### Calculated formation energy and elastic constant C12 of crystals that contain germanium

The table below lists the calculated formation energy and elastic constant C12 of 18 crystals that contain germanium, obtained with PET-OMat-S in UPET.

```
crystal	structure	formation energy (eV/atom)	C12 (GPa)
WGeC2	P3m1	0.608	135.1
Si2Ge3Sn2C	R3m	0.496	57.6
Si2Ge3C	P3m1	0.336	46.2
Si3Ge3SnC	R3m	0.273	50.1
GePbAsN	P3m1	0.211	70.8
W6Si2Ge	P-62m	0.109	218.8
Fe6GeAs	R-3m	-0.072	117.1
MgGeAsP	R3m	-0.121	55.6
Si4GeC5	I-4m2	-0.133	18.6
Ge5TeSe2S2	R-3m	-0.163	39.5
GeSn2Te2Se	P3m1	-0.264	18.7
Ge2Pb3Se5	R-3m	-0.401	23.0
HfCo6Si3Ge3	P-6m2	-0.465	99.0
Ca3GeAs	Pm-3m	-0.516	8.8
Pt6Si2Ge	P-62m	-0.517	220.1
Nb4GeC3	P6_3/mmc	-0.560	129.5
CaCu2GeSe4	I-42m	-0.622	50.1
Zr3Co3SiGe2	P-6	-0.702	102.4
```

For these crystals, the formation energy and the elastic constant C12 appear to vary independently of each other.